**Calculated minimum direct gap, density and mean nearest-neighbour distance of crystals of space group P3m1**

For 15 crystals of space group P3m1, the minimum direct gap, density and mean nearest-neighbour distance were calculated with optB88-vdW, using CP2K. The results are given in the following table. The mean atomic mass given in the table was not a result of the calculations but followed directly from the chemical formula.

```
crystal   minimum direct gap (eV)  density (g/cm³)  mean atomic mass (u)  mean nearest-neighbour distance (Å)
W2TeSe3                       1.0             8.89                   122                               2.6008
Si3Sn2C5                      2.4             4.93                    38                               1.9595
SnIBr                         1.9             4.65                   109                               3.1267
CdIBr                         2.0             5.30                   106                               2.9143
SnAsF                         0.8             5.22                    71                               2.6451
ScAlN2                        3.2             3.33                    25                               1.9454
BaIBr                         3.8             4.17                   115                               3.3153
LiCuBrCl                      1.0             3.49                    46                               2.3963
ZrHfSe3S                      1.0             6.01                    90                               2.6478
InBN2                         0.7             5.86                    38                               1.7185
Zn3PbTe4                      1.1             5.60                   114                               2.7481
Sn5Se7S3                      0.5             5.24                    83                               2.7323
PtSnSeS3                      1.2             6.05                    81                               2.5466
Pb3I5Br                       2.1             5.67                   148                               3.2630
CdI2                          2.5             5.40                   122                               3.0510
```

Crystals with a larger mean nearest-neighbour distance generally also had a higher mean atomic mass. This did not hold for CdIBr and W2TeSe3. The mean nearest-neighbour distance of CdIBr, 2.9143 Å, exceeded that of W2TeSe3, 2.6008 Å, but the mean atomic mass of CdIBr was lower, at 106 u against 122 u. Of the crystals in the table, BaIBr had the largest mean nearest-neighbour distance, at 3.3153 Å, and InBN2 the smallest, at 1.7185 Å.